I calculated the minimum direct gaps of 7 crystals of space group I4/mmm that contain chlorine with PBEsol, using FLEUR MaX-R8.1, and put the results in the table below. The mean atomic mass in the table is taken from the formula and is not a calculation result.

```
crystal,mean atomic mass (u),minimum direct gap (eV)
CsAuCl3,87.2,0.6
Cs2SnBr4Cl2,86.1,1.4
Ag2SnBr4Cl2,80.6,0.9
Rb2SnBr4Cl2,75.6,1.3
Li2SnBr4Cl2,58.1,1.4
K3BrCl2,44.7,4.7
Ca2ZnCl2O2,35.5,3.1
```

Of all the entries, K3BrCl2 comes out with the largest minimum direct gap (4.7 eV), while the smallest minimum direct gap belongs to CsAuCl3 (0.6 eV). The minimum direct gap and the mean atomic mass run against each other fairly well: a larger minimum direct gap mostly means a lower mean atomic mass, with some exceptions. It doesn't hold for every pair. For Cs2SnBr4Cl2 I get a minimum direct gap of 1.4 eV and a mean atomic mass of 86.1 u, for Rb2SnBr4Cl2 a minimum direct gap of 1.3 eV and a mean atomic mass of 75.6 u, so Cs2SnBr4Cl2 has the larger minimum direct gap but its mean atomic mass is higher. The 4 crystals that contain tin have a mean minimum direct gap of 1.2 eV, the others one of 2.8 eV.